Minimum optical phonon frequency, volume per atom and maximum zone-centre phonon frequency without LO shift in crystals that contain oxygen

Below are minimum optical phonon frequency, volume per atom and maximum zone-centre phonon frequency without LO shift for 19 crystals that contain oxygen. The values come from SevenNet-l3i5 calculations run in SevenNet. Mean atomic masses come from the formulas, not from the calculations.

| crystal | structure | min. optical phonon at Γ (cm⁻¹) | volume per atom (Å³) | max. phonon at Γ, no LO shift (cm⁻¹) | mean atomic mass (u) |
|---|---|---|---|---|---|
| AgAuO2 | R-3m | 75.21 | 15.5 | 486.65 | 84.21 |
| Ca2MgZn3O6 | R3 | 100.78 | 14.0 | 569.17 | 33.05 |
| Sr2NbAsO6 | P4/mmm | −235.54 | 13.6 | 601.48 | 43.91 |
| CaCuSnO4 | I4mm | −111.94 | 12.1 | 650.08 | 40.90 |
| Zr3GeO8 | P4/mmm | −255.67 | 10.9 | 669.38 | 39.52 |
| AlAgO2 | P6_3/mmc | 46.71 | 11.4 | 681.16 | 41.71 |
| HfSn2Pb3O9 | P4/mmm | −103.38 | 14.1 | 715.87 | 78.77 |
| TiTa2RuO8 | P2/m | 59.97 | 11.5 | 715.97 | 53.24 |
| Ca2ZrNbO6 | I4/m | −152.01 | 13.2 | 726.42 | 36.03 |
| LaScAlInO6 | I-4 | −190.58 | 11.8 | 739.71 | 42.17 |
| HfGeO4 | Cmmm | 136.34 | 11.2 | 757.62 | 52.52 |
| Ca2NbRuO6 | P4/mmm | −82.95 | 12.8 | 766.37 | 37.01 |
| BaSrZr2O6 | I-42m | −63.51 | 14.9 | 775.80 | 50.34 |
| Ca2TaAlO6 | P4/mmm | −60.00 | 11.9 | 788.73 | 38.41 |
| CaScPbBiO6 | F-43m | −211.04 | 14.4 | 789.10 | 59.72 |
| Rb2TaNbO6 | Pmm2 | −27.17 | 14.1 | 813.08 | 54.08 |
| TiSiO4 | Pnc2 | 166.10 | 9.1 | 818.59 | 23.32 |
| CsLiTa2O6 | R3m | 98.12 | 13.7 | 863.10 | 59.77 |
| YTaO4 | Pmn2_1 | 21.62 | 22.4 | 932.48 | 55.64 |

TiSiO4 has the highest minimum optical phonon frequency in the table, 166.10 cm⁻¹. Zr3GeO8 has the lowest, −255.67 cm⁻¹. Here the minimum optical phonon frequency varies without a clear connection to the maximum zone-centre phonon frequency without LO shift. Of the crystals listed, 3 contain zirconium. For them the minimum optical phonon frequency averages −157.06 cm⁻¹. The remaining crystals average −19.86 cm⁻¹. Similar maximum zone-centre phonon frequency without LO shift does not mean similar minimum optical phonon frequency. For Zr3GeO8 and AlAgO2, the maximum zone-centre phonon frequency without LO shift is 669.38 cm⁻¹ and 681.16 cm⁻¹, the minimum optical phonon frequency −255.67 cm⁻¹ and 46.71 cm⁻¹. The table lists imaginary phonon frequencies as negative numbers. Any such value shows that the structure is not stable in this form.